**Calculated mean nearest-neighbour distance, transverse speed of sound and Poisson's ratio of crystals of space group Pmmm that contain nickel**

The values below are calculated, not measured. They give the mean nearest-neighbour distance, transverse speed of sound and Poisson's ratio of 7 crystals of space group Pmmm that contain nickel, from EAM runs in LAMMPS.

| crystal | mean nearest-neighbour distance (Å) | transverse speed of sound (km/s) | Poisson's ratio |
|---|---|---|---|
| FeCoNi2Pt4 | 2.603 | 1.9 | 0.378 |
| FeNiPdPt | 2.603 | 2.0 | 0.377 |
| AlCoNiPt | 2.620 | 2.1 | 0.367 |
| Ni3Au | 2.532 | 1.8 | 0.361 |
| Fe2Ni5Pt | 2.492 | 2.4 | 0.339 |
| Fe2CoNi4Pd | 2.506 | 2.5 | 0.337 |
| Fe7Ni | 2.447 | 3.1 | 0.323 |

The mean nearest-neighbour distance is largest for AlCoNiPt (2.620 Å) and smallest for Fe7Ni (2.447 Å). Crystals with a higher Poisson's ratio mostly have a larger mean nearest-neighbour distance as well. There are exceptions. Compare FeCoNi2Pt4 and AlCoNiPt: Poisson's ratio 0.378 and 0.367, mean nearest-neighbour distance 2.603 Å and 2.620 Å. Here the crystal with the higher Poisson's ratio has the smaller mean nearest-neighbour distance, against the trend.